# The lattice parameter a, density and elastic constant C12 of crystals of space group P-43m

Each of the 15 crystals of space group P-43m in the table has its lattice parameter a, density and elastic constant C12 from a calculation with LDA, run in the unnamed plane-wave code.

```
crystal,a (Å),density (g/cm³),C12 (GPa)
Ta4GeC3,5.00,11.1,153
In4Bi3Sb,6.60,7.0,34
SiSn3C4,4.82,6.4,116
Nb4GeC3,5.01,6.4,147
Ge3Sn4C,5.79,6.0,51
In4SbAs3,6.13,5.8,45
In4Sb3P,6.29,5.7,41
Ga4PN3,4.70,5.6,121
In4As3P,5.98,5.6,50
In4SbP3,5.98,5.2,50
Si3SnC4,4.49,4.6,135
Al3BAs4,5.41,4.1,63
Si4Ge3C,5.19,4.1,71
Al3BN4,4.16,3.4,179
Al3BP4,5.21,2.5,76
```

As a rule, though not without exceptions, a larger lattice parameter a goes with a lower elastic constant C12 in this table. Ta4GeC3 and Ga4PN3 go against the tendency. With 5.00 Å against 4.70 Å, the lattice parameter a of Ta4GeC3 is larger, while its elastic constant C12, 153 GPa, is higher than that of Ga4PN3, 121 GPa. The elastic constant C12 ranges from 34 GPa for In4Bi3Sb to 179 GPa for Al3BN4. The 5 crystals that contain indium have a mean elastic constant C12 of 44 GPa, the others one of 111 GPa.